## Crystals that contain tellurium compared by density, mean nearest-neighbour distance and density of states near the Fermi level

Calculations with PBE+rVV10L in VASP give the density, mean nearest-neighbour distance and density of states near the Fermi level of 6 crystals that contain tellurium, collected in the table below. Of all the numbers in the table, only the mean atomic mass is fixed by the formula instead of calculated.

| crystal | structure | density (g/cm³) | mean atomic mass (u) | mean nearest-neighbour distance (Å) | DOS within 0.2 eV of the Fermi level (states/eV per atom) |
|---|---|---|---|---|---|
| GaGe2SbTe5 | P3m1 | 6.345 | 108.3 | 2.93 | 0.284 |
| TiSn2Te6 | P-3m1 | 6.458 | 116.8 | 2.92 | 0.577 |
| NaSc2AgTe2Se2 | P4/mmm | 5.503 | 79.2 | 2.85 | 0.263 |
| TaWTe2Se2 | P3m1 | 9.018 | 129.7 | 2.64 | 0.536 |
| ReTeS | P6_3mc | 9.196 | 115.3 | 2.51 | 0.814 |
| IrTeO | P3m1 | 10.932 | 111.9 | 2.36 | 1.068 |

- Looking at density of states near the Fermi level alone, IrTeO leads with 1.068 states/eV per atom, and NaSc2AgTe2Se2 trails with 0.263 states/eV per atom.
- By and large, the higher the density, the higher the density of states near the Fermi level.
- Not every pair fits. With a density of 9.018 g/cm³, TaWTe2Se2 is ahead of TiSn2Te6 at 6.458 g/cm³, but its density of states near the Fermi level of 0.536 states/eV per atom is lower than the 0.577 states/eV per atom of TiSn2Te6.